# Calculated bulk modulus, elastic constant C44 and mean nearest-neighbour distance of crystals that contain zirconium

To get a feel for how such data can be read, we start from a table of 10 crystals that contain zirconium. Their bulk modulus, elastic constant C44 and mean nearest-neighbour distance were calculated with PET-MAD-S 1.6 in UPET. We should keep in mind that the mean atomic mass is fixed by the formula and is therefore not a calculated result.

```
crystal,structure,bulk modulus (GPa),C44 (GPa),mean atomic mass (u),mean nearest-neighbour distance (Å)
ZrTi2Nb2N5,R3m,239.7,172.66,44.3,2.18
Zr2Nb2C3N,R-3m,235.6,169.16,52.3,2.26
ZrMoCN,R3m,264.1,145.61,53.3,2.21
Zr3WMo2N6,P3m1,269.4,186.89,61.1,2.23
Ba2ZrHfO6,P4/mmm,157.4,90.79,64.0,2.26
ZrHf2N4,spinel,224.4,120.00,72.0,2.11
ZrHfN2,P4/mmm,218.5,91.75,74.4,2.28
ZrZnCu2Se4,I-42m,65.5,18.07,74.9,2.44
ZrNi,CsCl type,121.2,13.81,75.0,2.77
ZrW2C3,P-3m1,286.9,203.69,82.5,2.21
```

Reading down the column, we find that the bulk modulus is highest for ZrW2C3, at 286.9 GPa, and lowest for ZrZnCu2Se4, at 65.5 GPa. As a rule of thumb for this table, a higher bulk modulus mostly comes with a higher elastic constant C44, even if not every pair of crystals follows it.

We should not expect the rule to hold for every pair. For ZrMoCN and ZrTi2Nb2N5, the bulk modulus values are 264.1 GPa and 239.7 GPa, so ZrMoCN has the higher one, but the elastic constant C44 values are 145.61 GPa and 172.66 GPa, and the elastic constant C44 of ZrMoCN is lower. It can also help to split the table into groups. The 6 crystals that contain nitrogen have a mean bulk modulus of 241.9 GPa, while the rest have a mean of 157.8 GPa.